Computed outward shift of the neighbours, defect formation energy and maximum shift of a host atom for a set of magnesium vacancies

The 8 magnesium vacancies considered here were each calculated with SevenNet-0, using SevenNet, and their outward shift of the neighbours, defect formation energy and maximum shift of a host atom are collected in the table.

| crystal | crystal structure | defect | mean outward shift of neighbours (Å) | defect formation energy (eV) | max. shift of a host atom (Å) |
|---|---|---|---|---|---|
| Mg3Sb2 | P-3m1 | Mg vacancy (7-fold site), cell of 29 atoms | -0.040 | 0.8 | 0.21 |
| MgCuSb | half-Heusler | Mg vacancy, cell of 23 atoms | -0.031 | 1.1 | 0.04 |
| Mg14SiSb | P-6m2 | Mg vacancy (next to 12 Mg), cell of 31 atoms | -0.017 | 0.6 | 0.21 |
| MgSiN2 | P3m1 | Mg vacancy, cell of 35 atoms | 0.013 | 5.2 | 0.12 |
| MgZnO2 | I4_1/amd | Mg vacancy, cell of 31 atoms | 0.141 | 6.9 | 0.21 |
| MgF2 | P4_2/mnm | Mg vacancy, cell of 23 atoms | 0.163 | 1.8 | 0.19 |
| MgS | P3m1 | Mg vacancy (site 6 of 8), cell of 63 atoms | 0.174 | 5.2 | 0.19 |
| MgHf2ZnO6 | R3 | Mg vacancy, cell of 39 atoms | 0.200 | 7.1 | 0.24 |

The highest defect formation energy in the table belongs to the Mg vacancy in MgHf2ZnO6, with 7.1 eV. At the other end of the range lies the Mg vacancy in Mg14SiSb, with 0.6 eV. For most pairs of crystals in the table, the one with the larger outward shift of the neighbours also has the higher defect formation energy. An exception is the Mg vacancy in MgF2. Its outward shift of the neighbours (0.163 Å) is larger than that of the Mg vacancy in MgSiN2 (0.013 Å), yet its defect formation energy, 1.8 eV, is lower than the 5.2 eV of the Mg vacancy in MgSiN2. The mean defect formation energy is 0.8 eV for the 3 entries that contain antimony and 5.2 eV for all other entries.

The defects are neutral, and their energies refer to atoms exchanged with the pure elements.